We ran PBEsol calculations in GPAW for 11 crystals that contain cobalt. The table gives the resulting volume per atom and formation energy for each of them.

\begin{tabular}{lrrr}
\hline
crystal & structure & volume per atom (Å³) & formation energy (eV/atom) \\
\hline
Fe7Co & Cmmm & 11.000 & 0.0065 \\
CoNi3 & P6\_3/mmc & 10.479 & 0.0180 \\
Co5CuTe8 & F-43m & 20.427 & -0.2056 \\
TaNbCo2Ru2 & Imm2 & 13.710 & -0.1440 \\
GaCo & CsCl type & 11.626 & -0.3188 \\
CoRh & P4/mmm & 12.094 & 0.0806 \\
CoNi3Pt8 & Pm-3m & 15.370 & 0.2840 \\
CoNi3SiGe3 & Pm & 12.704 & -0.4253 \\
Ti3Co3Si2Sn & P-62m & 13.738 & -0.6665 \\
CoSi & rock salt & 12.350 & 0.0507 \\
HfCo6Si2Ge4 & P-6m2 & 12.415 & -0.4880 \\
\hline
\end{tabular}

We see no clear connection between the volume per atom and the formation energy across these crystals. The largest volume per atom belongs to Co5CuTe8 and the smallest volume per atom to CoNi3, with 20.427 Å³ and 10.479 Å³ respectively. Close in volume per atom (12.350 Å³ and 12.415 Å³), CoSi and HfCo6Si2Ge4 still end up well apart in formation energy (0.0507 eV/atom and -0.4880 eV/atom).